Data on mean nearest-neighbour distance, density and formation energy for crystals of two elements

Calculations with PET-OMat-S in UPET give the mean nearest-neighbour distance, density and formation energy of 10 crystals of two elements, collected in the table. The column of mean atomic mass is derived from the formula alone.

| crystal | mean nearest-neighbour distance (Å) | mean atomic mass (u) | density (g/cm³) | formation energy (eV/atom) |
|---|---|---|---|---|
| YPt3 (Cu3Au type) | 2.9135 | 169 | 16.004 | -1.01 |
| SiB4 (R-3m) | 1.8421 | 14 | 2.623 | 0.25 |
| Sc3N2 (R-3m) | 2.2068 | 33 | 3.762 | -1.58 |
| PbBi3 (Cm) | 3.1194 | 209 | 9.729 | 0.09 |
| BaH2 (Pnma) | 2.6793 | 46 | 4.109 | -0.52 |
| TaW (Ama2) | 2.6670 | 182 | 17.316 | 0.06 |
| SrSe (rock salt) | 3.1523 | 83 | 4.415 | -2.06 |
| HfFe2 (P6_3/mmc) | 2.5870 | 97 | 11.525 | -0.30 |
| In7Ag (P-6m2) | 3.2838 | 114 | 7.183 | 0.03 |
| NiSi (P4/mmm) | 2.4740 | 43 | 6.411 | -0.29 |

SiB4 has the highest formation energy in the table at 0.25 eV/atom, while SrSe has the lowest at -2.06 eV/atom. Knowing the formation energy of a crystal in this table says little about its mean atomic mass.